## Table: formation energies of crystals of space group Cm

I've put the formation energies of 10 crystals of space group Cm into the table below. The figures come from LDA calculations run in VASP. The mean atomic masses come straight from the chemical formulae rather than from the calculations.

```
crystal       formation energy (eV/atom)  mean atomic mass (u)
Ga3AlAs4                         -0.3421                  67.0
AlGaIn4As6                       -0.2505                  83.8
NbSiC2                            0.0597                  36.3
SnPb5Se3S3                       -0.5700                 124.0
Cd3Hg2Te3S2                      -0.3288                 118.5
SiGe2Sn                           0.0497                  73.0
FeCoNi2                          -0.0017                  58.0
Al4Ni8BiSb3                      -0.3300                  72.0
Pt2SiGe                          -0.6132                 122.7
Mg3Pb5Te6Se2                     -0.5106                 127.0
```

Broadly, the higher the formation energy, the lower the mean atomic mass, though the rule is not strict. AlGaIn4As6 goes against this: its formation energy is higher than that of Ga3AlAs4 (-0.2505 eV/atom against -0.3421 eV/atom), yet its mean atomic mass is higher (83.8 u against 67.0 u).